Band gap, effective electron mass and formation energy for a set of crystals that contain tellurium

Given: the band gap, effective electron mass and formation energy of 13 crystals that contain tellurium, as calculated with r2SCAN+D3(BJ) in GPAW. Unlike the other columns, the mean atomic mass comes from the formula, not from the calculations.

```
crystal      structure  band gap (eV)  electron mass (mₑ)  mean atomic mass (u)  formation energy (eV/atom)
In8Te4Se3S        P3m1          0.400               0.113                   106                       −0.54
BiSbTe3           P2/m          0.470               0.121                   143                       −0.19
Mo4TeSe4S3        P3m1          0.390               0.574                    77                       −0.79
Ga6Te2Se3S          Cm          1.229               0.209                    79                       −0.60
CuBiTeCl2         Cmcm          1.332               0.378                    94                       −0.61
In2TeSe         Pmn2_1          0.726               0.112                   109                       −0.55
Al2TeSe           P3m1          1.349               0.656                    65                       −0.59
SiSbTe3            R-3          0.734               0.141                   107                       −0.13
Bi3SbTe3Se3         Cm          0.382               0.132                   137                       −0.30
GaIn3Te4            Pm          0.617               0.127                   116                       −0.43
Bi3SbTe5S           Cm          0.469               0.165                   142                       −0.25
Be2Cd2TeSe3       Pmm2          1.425               0.173                    76                       −0.66
AlGaIn2Te4        P3m1          0.846               0.295                   105                       −0.43
```

Crystals with a larger effective electron mass mostly have a lower mean atomic mass. Compare Bi3SbTe5S and In8Te4Se3S: Bi3SbTe5S has the larger effective electron mass (0.165 mₑ, 0.113 mₑ), but the higher mean atomic mass (142 u, 106 u).

Likewise, CuBiTeCl2 has a larger effective electron mass than Be2Cd2TeSe3, 0.378 mₑ compared with 0.173 mₑ, and still its mean atomic mass is higher, 94 u compared with 76 u. The effective electron mass ranges from 0.112 mₑ for In2TeSe to 0.656 mₑ for Al2TeSe.